Below are calculated values of density and volume per atom for 16 crystals that contain tin. The calculations used PET-OMat-S in UPET 0.3.1.

\begin{tabular}{lrrr}
\hline
crystal & structure & density (g/cm³) & volume per atom (Å³) \\
\hline
Mn3Ir3Sn2 & P4mm & 13.1 & 15.488 \\
HgPtSn & half-Heusler & 12.2 & 23.259 \\
AgAuPdSn & P3m1 & 10.2 & 21.492 \\
Ni6Cu2PdSn3 & P-3m1 & 9.6 & 13.600 \\
Co2Sn & P6\_3/mmc & 9.4 & 13.864 \\
ThCu2Sn2 & P4/nmm & 9.4 & 21.029 \\
Hf2GeSn & P3m1 & 8.9 & 25.448 \\
Nb4Sn3 & I4/mmm & 8.7 & 19.917 \\
SiSn3Pb2 & Cm & 6.2 & 35.623 \\
Ge2SnPb & P3m1 & 6.2 & 31.724 \\
SnSe2 & Pa-3 & 5.8 & 26.186 \\
Cd2Sn4Se3S3 & P2/m & 5.7 & 25.142 \\
SiGe2SnC4 & I2\_12\_12\_1 & 5.6 & 12.675 \\
BaSn2 & Pnma & 5.5 & 37.873 \\
Si2SnO6 & C2 & 3.4 & 14.884 \\
Si6GeSn & P1 & 3.3 & 22.450 \\
\hline
\end{tabular}

Knowing the volume per atom of a crystal in this table says little about its density. Density in g/cm³ is 1.6605 times the mean atomic mass in u, divided by the volume per atom in Å³. Split the table into the 4 crystals that contain silicon and the rest. The mean density is 4.6 g/cm³ for the first group and 8.7 g/cm³ for the second. The highest density here is 13.1 g/cm³, for Mn3Ir3Sn2. The lowest is 3.3 g/cm³, for Si6GeSn.